### Density, minimum direct gap and mean nearest-neighbour distance of crystals that contain indium

For 9 crystals that contain indium, the density, minimum direct gap and mean nearest-neighbour distance were obtained from SCAN calculations carried out in VASP, and the results are compiled below. The mean atomic mass is not a calculated result but follows directly from the chemical formula.

```json
[
  {"crystal": "Al5InN6 (P3m1)", "density (g/cm³)": 4.14, "minimum direct gap (eV)": 1.840, "mean atomic mass (u)": 27.81, "mean nearest-neighbour distance (Å)": 1.90},
  {"crystal": "ScAl2InN4 (P2/m)", "density (g/cm³)": 5.55, "minimum direct gap (eV)": 2.342, "mean atomic mass (u)": 33.72, "mean nearest-neighbour distance (Å)": 2.11},
  {"crystal": "AlInO3 (R3m)", "density (g/cm³)": 5.83, "minimum direct gap (eV)": 3.115, "mean atomic mass (u)": 37.96, "mean nearest-neighbour distance (Å)": 1.93},
  {"crystal": "KInF4 (I-4m2)", "density (g/cm³)": 3.89, "minimum direct gap (eV)": 4.816, "mean atomic mass (u)": 38.32, "mean nearest-neighbour distance (Å)": 2.10},
  {"crystal": "ScGaInN3 (P3m1)", "density (g/cm³)": 6.76, "minimum direct gap (eV)": 2.158, "mean atomic mass (u)": 45.25, "mean nearest-neighbour distance (Å)": 2.21},
  {"crystal": "ScInN2 (R-3m)", "density (g/cm³)": 6.51, "minimum direct gap (eV)": 2.973, "mean atomic mass (u)": 46.95, "mean nearest-neighbour distance (Å)": 2.27},
  {"crystal": "InP (wurtzite)", "density (g/cm³)": 4.75, "minimum direct gap (eV)": 1.045, "mean atomic mass (u)": 72.90, "mean nearest-neighbour distance (Å)": 2.55},
  {"crystal": "In2AsP (P-4m2)", "density (g/cm³)": 5.19, "minimum direct gap (eV)": 0.423, "mean atomic mass (u)": 83.88, "mean nearest-neighbour distance (Å)": 2.58},
  {"crystal": "In2Se3 (Imm2)", "density (g/cm³)": 5.21, "minimum direct gap (eV)": 0.689, "mean atomic mass (u)": 93.31, "mean nearest-neighbour distance (Å)": 2.56}
]
```

A broad positive correlation between mean nearest-neighbour distance and mean atomic mass is observed, with a larger mean nearest-neighbour distance mostly going together with a higher mean atomic mass. This tendency is not followed by ScAl2InN4 and AlInO3. Although the mean nearest-neighbour distance of ScAl2InN4 is larger (2.11 Å against 1.93 Å), its mean atomic mass of 33.72 u is lower than the 37.96 u of AlInO3. With 2.58 Å, the mean nearest-neighbour distance of In2AsP is the largest in the set. The smallest mean nearest-neighbour distance, 1.90 Å, is calculated for Al5InN6.